## Transverse speed of sound, mean nearest-neighbour distance and elastic constant C11 of crystals that contain iridium

The following table gives calculated values for the transverse speed of sound, mean nearest-neighbour distance and elastic constant C11 of 12 crystals that contain iridium. All values come from PBEsol calculations performed in the unnamed code.

| crystal | structure | transverse speed of sound (km/s) | mean nearest-neighbour distance (Å) | C11 (GPa) |
|---|---|---|---|---|
| IrRu5 | R32 | 3.9 | 2.64 | 639.3 |
| FeIr3 | Cu3Au type | 3.5 | 2.65 | 614.4 |
| NbPtIrRu | P4mm | 2.7 | 2.66 | 529.0 |
| Ir3Ge | I4/mcm | 2.6 | 2.52 | 490.3 |
| Nb3Ir | Pm-3n | 3.0 | 2.63 | 450.6 |
| VIrRuGe | P4mm | 2.6 | 2.59 | 444.8 |
| TiAgIr2 | P4/mmm | 2.8 | 2.72 | 373.3 |
| ScIrAs | P-62m | 2.7 | 2.58 | 310.9 |
| IrAs3 | Im-3 | 3.2 | 2.44 | 276.1 |
| Al6Cu3Ir | P3m1 | 3.6 | 2.46 | 231.2 |
| Sc3Al3Ga2Ir | P-62m | 3.6 | 2.65 | 191.4 |
| IrBi3 | Im-3 | 1.9 | 2.71 | 163.7 |

Among the crystals in the table, IrRu5 has the highest transverse speed of sound, at 3.9 km/s, while IrBi3 has the lowest, at 1.9 km/s. The values of the transverse speed of sound and the elastic constant C11 vary independently of each other in this table, as far as can be seen.